In this table you will find 10 films that contain titanium. I computed their mean nearest-neighbour distance, density of states near the Fermi level, work function and surface energy with PBE, running the unnamed code.

| crystal | crystal structure | film | mean nearest-neighbour distance (Å) | DOS within 0.2 eV of the Fermi level (states/eV per atom) | work function (eV) | surface energy (J/m²) |
|---|---|---|---|---|---|---|
| HfTi2(100) | C2/m | 15.9 Å | 2.872 | 1.283 | 3.433 | 2.1 |
| TiAlCu2(110) | P4mm | 10.3 Å | 2.513 | 0.759 | 4.234 | 1.5 |
| TiSi(010) | Pnma | 3.6 Å | 2.489 | 0.856 | 4.276 | 1.9 |
| TiTaAlC(10-10) | P-3m1 | 10.7 Å | 2.287 | 0.601 | 3.925 | 2.8 |
| TiC(001) | rock salt | 17.2 Å | 2.132 | 0.142 | 4.523 | 1.6 |
| Ti2O(10-10) | CdI2 type | 15.5 Å | 2.100 | 0.939 | 3.622 | 2.6 |
| Ti3WC4(11-20) | R-3m | 4.6 Å | 2.097 | 0.547 | 4.118 | 3.4 |
| TiN(110) | rock salt | 9.0 Å | 2.048 | 0.397 | 3.062 | 2.6 |
| TiNbO4(100) | I-4m2 | 5.9 Å | 1.909 | 0.317 | 3.690 | 0.6 |
| TiVO4(100) | I-4m2 | 7.5 Å | 1.830 | 0.348 | 4.649 | 0.4 |

I find the highest density of states near the Fermi level for HfTi2(100), at 1.283 states/eV per atom, and the lowest for TiC(001), at 0.142 states/eV per atom. If I compare two crystals from the table, the one with the higher density of states near the Fermi level more often than not has the larger mean nearest-neighbour distance. Not every pair fits. For TiN(110) and TiC(001) the density of states near the Fermi level is 0.397 states/eV per atom and 0.142 states/eV per atom, the mean nearest-neighbour distance 2.048 Å and 2.132 Å, so TiN(110) has the smaller mean nearest-neighbour distance in spite of its higher density of states near the Fermi level.